## Distance to the site's neighbours, substitution energy and change in volume per atom of point defects in crystals that contain rubidium

Using VASP at the r2SCAN level, we obtain the distance to the site's neighbours, substitution energy and change in volume per atom for 15 point defects in crystals that contain rubidium. The table below summarizes them.

```
crystal     crystal structure                      defect  mean distance to neighbours (Å)  substitution energy (eV)  change in volume (%)
RbMgBO3              P6_3/mmc  Zn-doped, cell of 36 atoms                           1.8434                      5.00                 4.893
RbNiCl3              P6_3/mmc  Sb-doped, cell of 30 atoms                           2.6287                      2.06                 4.451
Rb3Cr2Cl9            P6_3/mmc  Ta-doped, cell of 28 atoms                           2.4383                      0.90                 2.123
RbCdF3       cubic perovskite  In-doped, cell of 35 atoms                           2.1301                      0.54                 0.772
Rb2PtCl4               P4/mmm  Au-doped, cell of 28 atoms                           2.4415                      0.71                 0.761
Rb3As                P6_3/mmc   S-doped, cell of 24 atoms                           3.7840                     −1.28                −0.324
Rb2TeBr6                Fm-3m   K-doped, cell of 36 atoms                           3.8169                      0.23                −0.361
RbBi2             cubic Laves   K-doped, cell of 24 atoms                           4.0116                      0.04                −0.391
Rb2SnBr6                Fm-3m  In-doped, cell of 36 atoms                           2.6805                      0.78                −0.549
RbScCdN2                P-4m2   K-doped, cell of 30 atoms                           3.1186                      0.00                −0.735
RbSn2AsBr2              P-6m2  Cl-doped, cell of 24 atoms                           3.2732                     −0.29                −1.054
Rb                        bcc  Sr-doped, cell of 32 atoms                           4.8370                      0.51                −1.852
CsRbH2                 P4/mmm   K-doped, cell of 32 atoms                           3.1317                      0.13                −1.908
Rb2MnF4                I4/mmm  Ni-doped, cell of 28 atoms                           2.0332                      1.87                −2.137
RbLaS2                   R-3m  Lu-doped, cell of 28 atoms                           2.7590                      0.53                −2.159
```

The substitution energy spans a range from −1.28 eV for S-doped Rb3As to 5.00 eV for Zn-doped RbMgBO3. A higher substitution energy tends to go with a smaller distance to the site's neighbours in this table. Sr-doped Rb and K-doped RbScCdN2 depart from the trend. With a substitution energy of 0.51 eV, Sr-doped Rb exceeds K-doped RbScCdN2 (0.00 eV), yet the distance to the site's neighbours of Sr-doped Rb, 4.8370 Å, is larger than that of K-doped RbScCdN2, 3.1186 Å.

The defects are neutral, and their energies refer to atoms exchanged with the pure elements.